Below are the change in volume per atom and substitution energy of 14 fluorine-doped crystals that contain oxygen, all calculated in Quantum ESPRESSO at the PBEsol level.

```
crystal     crystal structure                     defect  change in volume (%)  substitution energy (eV)
LiInO                  P4/mmm  F-doped, cell of 24 atoms                   1.3                     −1.89
LiNbO2               P6_3/mmc  F-doped, cell of 32 atoms                   1.0                      2.06
Na2PHO4                  P2_1  F-doped, cell of 32 atoms                   5.6                      2.61
CdO                 rock salt  F-doped, cell of 32 atoms                   1.2                     −1.21
AlInO3               P6_3/mmc  F-doped, cell of 30 atoms                   2.1                      0.88
Ta2O5                    C2/m  F-doped, cell of 28 atoms                  −1.9                      1.27
InCuO2                   R-3m  F-doped, cell of 28 atoms                   2.2                      0.29
ScZnGaO4                  R3m  F-doped, cell of 28 atoms                   2.3                      0.60
La3YO6                   P3m1  F-doped, cell of 30 atoms                   0.4                      0.95
LaO                 rock salt  F-doped, cell of 32 atoms                   0.2                      1.01
HfO2                   P2_1/c  F-doped, cell of 24 atoms                   1.1                      2.23
BaZrO3                 I4/mcm  F-doped, cell of 30 atoms                   0.7                      0.60
Ba3SrNb2O9              P-3m1  F-doped, cell of 30 atoms                  −0.6                      0.21
In2SiGeO7                  Cm  F-doped, cell of 33 atoms                   2.8                      0.54
```

No clear link between substitution energy and change in volume per atom appears in these values. The substitution energy ranges from −1.89 eV for F-doped LiInO to 2.61 eV for F-doped Na2PHO4.

The energies given are those of neutral defects, taking atoms from or giving them to the pure elements.